Calculated effective electron mass and effective hole mass of crystals that contain hafnium

We look at 14 crystals that contain hafnium. The table gives their effective electron mass and effective hole mass. The values were calculated in CP2K 2026.2 with PBEsol. Structure relaxation was done earlier, with r2SCAN. The mean atomic mass was worked out from the formula. It is not a result of the calculations.

| crystal | structure | mean atomic mass (u) | electron mass (mₑ) | hole mass (mₑ) |
|---|---|---|---|---|
| Zr3HfO8 | P1 | 48 | 1.792 | 1.80 |
| HfGeO4 | R-3m | 53 | 0.367 | 0.95 |
| SrHfO3 | I4/mcm | 63 | 0.608 | 2.09 |
| Hf3Si3N8 | P-6 | 52 | 0.425 | 3.38 |
| HfTiPb3O7 | I4mm | 80 | 0.757 | 0.58 |
| Hf2SiSnO8 | Imm2 | 53 | 0.489 | 1.86 |
| HfSiGeSnO8 | Cmm2 | 44 | 0.324 | 1.55 |
| Ca3HfTiO7 | I4mm | 38 | 0.647 | 1.31 |
| ZrHf6SnO16 | Amm2 | 64 | 1.014 | 1.46 |
| ZrHfO4 | Pc | 56 | 1.846 | 1.74 |
| ZrHfTi2O8 | Cm | 41 | 0.803 | 1.71 |
| Zr3Hf3S2N6O | Cm | 65 | 0.562 | 0.60 |
| HfO2 | fluorite | 70 | 0.779 | 0.72 |
| Ca2ZrHfO6 | R3m | 45 | 0.461 | 1.43 |

The effective electron mass and the mean atomic mass show no clear relation in this table. The mean effective electron mass is 1.080 mₑ for the 6 crystals that contain zirconium. For the others it is 0.549 mₑ. Of all the crystals, ZrHfO4 has the largest effective electron mass. It is 1.846 mₑ. At the other end stands HfSiGeSnO8, with 0.324 mₑ. A calculation like this does not show that a crystal can be made. Some of these crystals exist only on paper.